## Point defects in crystals that contain niobium: density of states near the Fermi level and defect formation energy

This table covers 6 point defects in crystals that contain niobium. Listed are density of states near the Fermi level and defect formation energy, calculated at the r2SCAN+D3(BJ)-ATM level with the unnamed code.

| crystal | crystal structure | defect | DOS within 0.4 eV of the Fermi level (states/eV per atom) | defect formation energy (eV) |
|---|---|---|---|---|
| Nb15In | Pm-3m | Nb vacancy (site 2 of 4), cell of 31 atoms | 1.0 | 2.7 |
| NbMoSe2S2 | P3m1 | S vacancy (next to 3 Mo), cell of 23 atoms | 0.4 | 3.6 |
| NbSnS4 | P2/m | S interstitial, cell of 25 atoms | 0.3 | 1.1 |
| NbN | NiAs type | N interstitial, cell of 37 atoms | 0.2 | 4.4 |
| Ta2Nb3N5 | P-6m2 | N vacancy (site 3 of 3), cell of 39 atoms | 0.2 | 5.0 |
| NbVN2 | P-6 | Nb-on-V antisite (site 2 of 3), cell of 36 atoms | 0.1 | 0.1 |

At the top of the defect formation energy range is the N vacancy in Ta2Nb3N5 with 5.0 eV. At the bottom is the Nb-on-V antisite in NbVN2 with 0.1 eV. No clear link between density of states near the Fermi level and defect formation energy appears in these data. Defect energies are given for neutral defects, with atoms exchanged with the pure elements.